# Computed mean nearest-neighbour distance, density and formation energy for crystals of space group C2/m that contain bromine

This table brings together 9 crystals of space group C2/m that contain bromine and reports their mean nearest-neighbour distance, density and formation energy, which we compute with PET-OMat-S+D3(BJ) in UPET. The formula alone determines the mean atomic mass, so this column is not a calculated result.

```
crystal       mean nearest-neighbour distance (Å)  mean atomic mass (u)  density (g/cm³)  formation energy (eV/atom)
Mg2SnBr6                                   2.7188                    72            4.133                       -1.52
Cs4ZrHfI8Br4                               3.0347                   119            4.782                       -1.71
NbBiBr8                                    2.6118                    94            4.807                       -1.00
GaAgBr4                                    2.5895                    83            5.120                       -0.83
ScAuBr4                                    2.6787                    94            5.326                       -1.29
In2IBr                                     3.1398                   109            5.377                       -0.78
GaAuBr4                                    2.3837                    98            5.641                       -0.69
Bi4AsSe4Br                                 2.8795                   131            7.561                       -0.31
Bi4AsTe4Br                                 3.0367                   150            7.790                       -0.23
```

Bi4AsTe4Br has the highest formation energy in the table, -0.23 eV/atom, and Cs4ZrHfI8Br4 the lowest, -1.71 eV/atom. The table shows a tendency for the density to increase along with the formation energy.

Compare Mg2SnBr6 with Cs4ZrHfI8Br4: the formation energy of Mg2SnBr6, -1.52 eV/atom, exceeds that of Cs4ZrHfI8Br4, -1.71 eV/atom, yet the density of Mg2SnBr6, 4.133 g/cm³, is lower than the 4.782 g/cm³ of Cs4ZrHfI8Br4. Of the crystals in the table, 3 contain bismuth. Their mean formation energy is -0.51 eV/atom, against -1.14 eV/atom for the remainder.